**Computed ionisation energy, electron affinity and band gap across films that contain zinc**

Here are 20 films that contain zinc with their ionisation energy, electron affinity and band gap, all calculated with HSE06@PBE in GPAW. Before these calculations, PBEsol serves to relax the crystal structures.

| crystal | crystal structure | film | ionisation energy (eV) | electron affinity (eV) | band gap (eV) |
|---|---|---|---|---|---|
| Li2ZnGeO4(010) | C2/m | 7.3 Å | 7.22 | 3.20 | 4.03 |
| Mg2Zn5Cd3O10(11-20) | – | 8 Å, Mg at the surface | 6.99 | 4.33 | 2.66 |
| MgZnSe2(11-20) | – | 8 Å, Se at the surface | 6.70 | 3.32 | 3.38 |
| Zn3Te2S(11-20) | P3m1 | 6.2 Å | 5.99 | 3.45 | 2.54 |
| ZnCd2Te3(010) | Imm2 | 13.5 Å | 5.57 | 3.51 | 2.06 |
| ZnP2(001) | P4_12_12 | 13.8 Å | 5.50 | 3.30 | 2.19 |
| Zn2HgTe2Se(100) | Imm2 | 4.3 Å | 5.83 | 3.44 | 2.39 |
| ZnO(001) | rock salt | 4.3 Å | 6.57 | 4.03 | 2.53 |
| ZnSe(110) | – | 12 Å, Se at the surface | 6.34 | 3.60 | 2.74 |
| ZnWO4(001) | P2/c | 9.9 Å | 9.05 | 4.29 | 4.76 |
| ZnBe2CdTe3Se(010) | Cm | 10.3 Å | 5.92 | 3.20 | 2.72 |
| MgZnHgTe3(100) | Imm2 | 4.5 Å | 5.71 | 3.21 | 2.49 |
| Zn5Te4Se(100) | I-4 | 4.7 Å | 6.10 | 3.32 | 2.79 |
| Zn2GeO4(110) | I-42d | 5.0 Å | 9.35 | 5.22 | 4.13 |
| MgZnTe2(11-20) | P3m1 | 4.4 Å | 6.32 | 2.72 | 3.61 |
| LiZnN(110) | half-Heusler | 8.6 Å | 4.75 | 3.09 | 1.65 |
| ZnCd3Se4(11-20) | P3m1 | 6.3 Å | 6.44 | 3.74 | 2.70 |
| MgZnO2(100) | Pmn2_1 | 9.8 Å | 7.23 | 3.34 | 3.88 |
| LiZnPS4(100) | I-4 | 14.3 Å | 7.02 | 3.29 | 3.73 |
| ZnTe(10-10) | wurtzite | 14.8 Å | 5.59 | 3.12 | 2.48 |

The ionisation energy ranges from 4.75 eV for LiZnN(110) up to 9.35 eV for Zn2GeO4(110). I see a tendency for the ionisation energy to be higher in crystals whose band gap is larger.

MgZnTe2(11-20) and Mg2Zn5Cd3O10(11-20) go against this: MgZnTe2(11-20) has the larger band gap (3.61 eV against 2.66 eV), yet its ionisation energy is lower, 6.32 eV against 6.99 eV. One more counterexample involves ZnO(001) and ZnBe2CdTe3Se(010). For ZnO(001) the band gap is 2.53 eV, and for ZnBe2CdTe3Se(010) it is 2.72 eV, so ZnBe2CdTe3Se(010) has the larger band gap, but the ionisation energy of ZnBe2CdTe3Se(010) (5.92 eV) is lower than that of ZnO(001) (6.57 eV). Of the crystals in the table, 6 contain oxygen. Their mean ionisation energy is 7.74 eV, against 5.98 eV for the others.